# Crystals that contain tin compared by Young's modulus, bulk modulus, volume per atom and Poisson's ratio

Each row of the table belongs to one of 6 crystals that contain tin and shows its Young's modulus, bulk modulus, volume per atom and Poisson's ratio, as the unnamed code calculates them with r2SCAN+D3(BJ).

| crystal | Young's modulus (GPa) | bulk modulus (GPa) | volume per atom (Å³) | Poisson's ratio |
|---|---|---|---|---|
| Cu3Sn (P6_3/mmc) | 137.44 | 134.55 | 13.71 | 0.3298 |
| SnTeS (P4_2mc) | 27.18 | 26.19 | 30.97 | 0.3270 |
| SnTe2 (P4_2/nmc) | 25.21 | 24.22 | 36.62 | 0.3265 |
| Sn2Te3S (Fmm2) | 25.49 | 24.13 | 34.17 | 0.3239 |
| Sn4TeS7 (Fmm2) | 34.29 | 27.01 | 27.39 | 0.2884 |
| PtSnS4 (P3m1) | 66.18 | 42.95 | 21.07 | 0.2432 |

The smallest volume per atom belongs to Cu3Sn (13.71 Å³), the largest volume per atom to SnTe2 (36.62 Å³). Ranking by Young's modulus gives the ranking by volume per atom in reverse, with no exceptions.